Listed here are 13 crystals that contain barium with their birefringence, band gap and Poisson's ratio. All values were calculated with PBEsol in the unnamed code.

```
crystal             structure  birefringence, extraordinary less ordinary index  band gap (eV)  Poisson's ratio
BaSrZrTiO6              F-43m                                              0.00            2.4            0.258
Ba3HfTi2O9              P-3m1                                             -0.01            2.2            0.238
Ba2TaAlO6               Fm-3m                                              0.00            3.7            0.252
Ba2CdSe2F2              P-4m2                                             -0.22            1.9            0.286
BaSrZr2O6               Fm-3m                                              0.00            3.2            0.254
Ba2ZrGeO6              P4/mmm                                             -0.03            1.8            0.233
Ba2TiSiO6               Fm-3m                                              0.00            2.4            0.234
BaNa2SiS4               I-42m                                              0.07            2.8            0.372
BaTiO3       cubic perovskite                                              0.00            1.8            0.234
BaZr2PbO6               Fm-3m                                              0.00            2.9            0.271
BaSrCu2S2F2              P4mm                                             -0.42            1.6            0.293
Ba2ZrPdO6               Fm-3m                                              0.00            1.2            0.258
BaTiO3                    R3m                                             -0.09            2.3            0.291
```

For Poisson's ratio, the extremes are BaNa2SiS4 with 0.372 and Ba2ZrGeO6 with 0.233. Between Poisson's ratio and birefringence, the table shows no evident trend. BaSrCu2S2F2 and BaTiO3 (R3m) have nearly the same Poisson's ratio (0.293 and 0.291) but clearly different values of birefringence (-0.42 and -0.09). Split by whether they contain oxygen, the crystals give mean values of Poisson's ratio of 0.252 for the 10 that do and 0.317 for those that do not.